Computed band gap and volume per atom for crystals of space group P6_3/mmc

The following table summarizes the band gap and volume per atom calculated for 9 crystals of space group P6_3/mmc, where every calculation used PBE+D4 in CP2K 2026.2.

| crystal | band gap (eV) | volume per atom (Å³) |
|---|---|---|
| LiGaO2 | 2.7 | 11.04 |
| SrO | 2.7 | 20.80 |
| NaS | 1.2 | 21.85 |
| KZnP | 0.9 | 24.21 |
| GaCuO2 | 0.7 | 11.19 |
| InSe | 0.3 | 29.69 |
| AgAu2 | 0.0 | 17.42 |
| GaInO2 | 0.0 | 13.02 |
| AlAu2 | 0.0 | 16.36 |

Comparing the band gap with the volume per atom, we find no clear trend in this table. For the 4 crystals that contain oxygen, the mean band gap amounts to 1.5 eV, whereas the other crystals have a mean of 0.5 eV.